Table of basal-plane phonon-limited resistivity at 300 K, elastic constant C13, electron–phonon coupling constant and basal-plane product of resistivity and mean free path for crystals of space group P3m1

The table below lists the basal-plane phonon-limited resistivity at 300 K, elastic constant C13, electron–phonon coupling constant and basal-plane product of resistivity and mean free path of 11 crystals of space group P3m1, all calculated with PBEsol in the unnamed plane-wave code.

```
crystal,basal-plane phonon-limited resistivity at 300 K (μΩ cm),C13 (GPa),electron–phonon coupling λ,basal-plane product of resistivity and mean free path (×10⁻¹⁶ Ω m²)
InNiAuSn,6.52,82.7,0.376,7.625
GaCuAg,8.31,80.4,0.510,7.470
Al2CuRh,11.31,93.0,0.415,8.380
CuAgRhIr,11.73,128.4,0.296,6.764
TaWC,11.75,195.5,0.326,11.609
Ta2NbCN2,13.37,136.6,0.268,9.687
NiAuPdSn,14.42,95.8,0.333,11.216
AlCuIr,17.02,119.3,0.487,9.568
Ta3MoC2,18.02,158.9,0.275,17.564
TaNbMoP3,23.76,169.1,0.268,16.421
TaWMoN3,49.26,244.2,1.490,7.641
```

The elastic constant C13 and the basal-plane phonon-limited resistivity at 300 K largely go together in this set: a higher elastic constant C13 usually comes with a higher basal-plane phonon-limited resistivity at 300 K. TaWC and AlCuIr run against this pattern. TaWC has the higher elastic constant C13 (195.5 GPa vs. 119.3 GPa), and still its basal-plane phonon-limited resistivity at 300 K, 11.75 μΩ cm, is lower than the 17.02 μΩ cm found for AlCuIr. The tendency also fails for CuAgRhIr compared with NiAuPdSn. The elastic constant C13 of CuAgRhIr is higher (128.4 GPa against 95.8 GPa), and yet its basal-plane phonon-limited resistivity at 300 K is lower than that of NiAuPdSn (11.73 μΩ cm against 14.42 μΩ cm). At the top end of the elastic constant C13 values sits TaWMoN3 with 244.2 GPa. At the bottom end is GaCuAg with 80.4 GPa.